## Point defects in crystals that contain selenium: calculated maximum shift of a host atom and outward shift of the neighbours

For 18 point defects in crystals that contain selenium, maximum shift of a host atom and outward shift of the neighbours were computed using PET-OMAD-S+D3(BJ) in UPET, and the results are collected below.

```
crystal	crystal structure	defect	max. shift of a host atom (Å)	mean outward shift of neighbours (Å)
ZnCd3HgSe5	Cm	Zn vacancy, cell of 39 atoms	0.411	-0.236
GaSe	R3m	Ga vacancy (site 2 of 2), −1.5% biaxial strain in the (0001) plane, cell of 27 atoms	1.175	-0.375
W4Se7S	P3m1	S-on-W antisite (site 2 of 4), cell of 36 atoms	0.094	0.051
Sb2Se3	R-3m	Sb-on-Se antisite (6-fold site), cell of 35 atoms	0.094	0.016
GeSnSeS3	C2/m	S-on-Ge antisite, cell of 24 atoms	0.041	0.003
Hf2Se3S	P3m1	Se-on-S antisite, −2% biaxial strain in the (0001) plane, cell of 24 atoms	0.033	0.032
Zn2HgTe2Se	Cm	Hg-on-Se antisite, +4.5% biaxial strain in the (10-10) plane, cell of 24 atoms	0.311	0.162
WSeS	–	S vacancy, sheet, cell of 35 atoms	0.098	-0.022
ZrPtSn2Se4S4	–	Sn vacancy, sheet, cell of 35 atoms	1.060	-0.210
Mo4Se3S5	P3m1	Se-on-S antisite (site 5 of 5), cell of 36 atoms	0.050	0.045
Sb2Te2Se	R-3m	Se-on-Sb antisite, +2% biaxial strain in the (0001) plane, cell of 35 atoms	0.129	-0.018
InSe	R3m	Se vacancy (site 2 of 2), −0.5% biaxial strain in the (0001) plane, cell of 27 atoms	0.433	-0.395
Zn2CdSe3	P6_3mc	Zn vacancy (site 1 of 2), cell of 47 atoms	0.348	-0.185
GaIn5Se5S	P3m1	Se vacancy (site 2 of 5), cell of 35 atoms	0.902	-0.101
GaCuSe2	I-42d	Se vacancy, cell of 31 atoms	0.623	-0.020
W3MoTe2Se6	Pm	Te-on-Se antisite (site 4 of 6), cell of 24 atoms	0.030	0.028
W4Te3Se5	P3m1	Se-on-W antisite (site 2 of 4), cell of 36 atoms	0.244	0.118
Al2TeSe	R3m	Se vacancy, cell of 27 atoms	0.417	-0.385
```

Crystals with a larger maximum shift of a host atom mostly have a smaller outward shift of the neighbours, though not in every case. Not every pair fits. The Hg-on-Se antisite in Zn2HgTe2Se has 0.311 Å for the maximum shift of a host atom and the S-on-Ge antisite in GeSnSeS3 has 0.041 Å, but the outward shift of the neighbours of the Hg-on-Se antisite in Zn2HgTe2Se (0.162 Å) is larger than that of the S-on-Ge antisite in GeSnSeS3 (0.003 Å). Mean maximum shift of a host atom: 0.900 Å for the 3 crystals that contain gallium, 0.253 Å for all others.